Listed below are 10 crystals that contain oxygen with their elastic constant C44, Debye temperature and elastic constant C11. The values were calculated in VASP at the PBEsol level.

| crystal | C44 (GPa) | elastic Debye temperature (K) | C11 (GPa) |
|---|---|---|---|
| K2TaVO6 (Fm-3m) | 111 | 644.28 | 348.4 |
| CdAl2O4 (spinel) | 100 | 557.88 | 241.0 |
| V2Cd2O7 (Fd-3m) | 96 | 579.69 | 298.3 |
| Sr2AlBiO6 (P4/mmm) | 85 | 528.99 | 290.2 |
| ZrHfSiGeO8 (I-4) | 82 | 590.20 | 429.1 |
| Sc2AlBiO6 (R3) | 77 | 523.72 | 302.3 |
| Ba2CaWO6 (Fm-3m) | 53 | 427.78 | 250.7 |
| SrPdO2 (P4/mmm) | 43 | 415.39 | 295.0 |
| LiCu3O2 (R-3m) | 10 | 190.39 | 109.8 |
| Au2O (Pn-3m) | 2 | 53.20 | 123.0 |

No crystal in the table had a Debye temperature above that of K2TaVO6, which was 644.28 K, or below that of Au2O, which was 53.20 K. The elastic constant C44 tended to follow the Debye temperature. Crystals whose Debye temperature was higher generally showed a higher elastic constant C44. One counterexample was ZrHfSiGeO8, whose Debye temperature of 590.20 K was higher than that of CdAl2O4, at 557.88 K. Its elastic constant C44, 82 GPa, was nevertheless lower than the 100 GPa found for CdAl2O4.